### Crystals of two elements: bulk moduli

The table holds calculated bulk moduli. It covers 9 crystals of two elements. The method is BLYP, and the program is the unnamed code. Mean atomic masses were not calculated by the method. They are taken from the formula.

| crystal | structure | mean atomic mass (u) | bulk modulus (GPa) |
|---|---|---|---|
| NbN | rock salt | 53 | 277 |
| MoPt2 | Immm | 162 | 228 |
| CoAl | CsCl type | 43 | 163 |
| CoSi2 | fluorite | 38 | 145 |
| CoSb | NiAs type | 90 | 108 |
| TiAs | P6_3/mmc | 61 | 103 |
| AuAl2 | fluorite | 84 | 87 |
| SrF2 | fluorite | 42 | 62 |
| Rb2S | antifluorite | 68 | 14 |

The bulk modulus ranges from 14 GPa for Rb2S to 277 GPa for NbN. No clear trend links bulk modulus and mean atomic mass in these data.